This table covers 10 point defects in crystals that contain oxygen and gives change in volume per atom and maximum gap near the Fermi level for each. The values come from PBEsol calculations run in Quantum ESPRESSO 7.5.

\begin{tabular}{lrrrr}
\hline
crystal & crystal structure & defect & change in volume (\%) & max. gap near the Fermi level (eV) \\
\hline
SiGeO4 & Pmmm & Ga-doped, cell of 36 atoms & 0.7 & 3.14 \\
Li2O & antifluorite & Cd-doped, cell of 48 atoms & 5.9 & 3.19 \\
ZrO2 & P4\_2/nmc & 6.25\% P & 8.2 & 1.46 \\
SrTiO3 & P4/mmm & 5.56\% N, +1\% biaxial strain in the (001) plane & 0.6 & 1.09 \\
ZnIn4CdO8 & F-43m & 12.5\% N & 0.7 & 0.35 \\
BaTiO3 & Amm2 & 8.33\% H & -1.0 & 2.05 \\
ScAsO4 & I4\_1/amd & 16.7\% Si & -0.9 & 3.48 \\
La2O3 & P-3m1 & 16.7\% F, −1\% biaxial strain in the (0001) plane & 1.3 & 3.74 \\
Mg2V2O7 & P-1 & 3.57\% As & 1.2 & 1.30 \\
KTaO3 & cubic perovskite & 25\% Ba & 1.9 & 2.27 \\
\hline
\end{tabular}

At the top for maximum gap near the Fermi level stands La2O3 with 16.7% F, with 3.74 eV. At the bottom stands ZnIn4CdO8 with 12.5% N, with 0.35 eV. Across these rows, change in volume per atom and maximum gap near the Fermi level vary without a clear pattern.